**Calculated defect formation energy and maximum shift of a host atom of point defects in crystals that contain hafnium**

For 10 point defects in crystals that contain hafnium we calculated the defect formation energy and maximum shift of a host atom with SevenNet-0, using SevenNet 0.13.0, and collected the results in the table below.

```
crystal     crystal structure                                               defect  defect formation energy (eV)  max. shift of a host atom (Å)
ZrHfSi2O8               I-4m2           Si vacancy (site 2 of 2), cell of 35 atoms                         14.12                          0.149
Hf2TiNbO8                Pmmm  O vacancy (next to 2 Hf and 1 Nb), cell of 35 atoms                          6.23                          0.151
HfSn3O8                  Pmmm            O vacancy (site 4 of 4), cell of 23 atoms                          4.55                          0.051
HfTiCo2Sb2                R3m                  Co-on-Hf antisite, cell of 24 atoms                          2.57                          0.120
Hf5CN4                   I4/m                     N interstitial, cell of 31 atoms                          2.04                          0.362
ZrHfAl4C5                 R3m                     C interstitial, cell of 34 atoms                          1.98                          0.797
HfC                 rock salt                     N interstitial, cell of 55 atoms                          1.88                          0.574
Hf2Si2PI                 P4mm                          P vacancy, cell of 23 atoms                          1.79                          0.107
Hf3Ti2Ga3            P6_3/mcm                  Hf-on-Ti antisite, cell of 32 atoms                          0.31                          0.062
Zr3HfO8                  Pmm2                     F interstitial, cell of 25 atoms                          0.11                          0.238
```

The largest maximum shift of a host atom here is that of the C interstitial in ZrHfAl4C5, 0.797 Å, and the smallest is that of the O vacancy in HfSn3O8, 0.051 Å. In this table the maximum shift of a host atom and the defect formation energy show no clear relation. The maximum shift of a host atom is almost the same for the Si vacancy in ZrHfSi2O8 (0.149 Å) and the O vacancy in Hf2TiNbO8 (0.151 Å), yet the defect formation energy differs clearly, 14.12 eV against 6.23 eV. The 3 crystals that contain carbon have a mean maximum shift of a host atom of 0.578 Å. The others have a mean of 0.125 Å.

Each defect is neutral. Its energy is for atoms taken from or returned to the pure elements.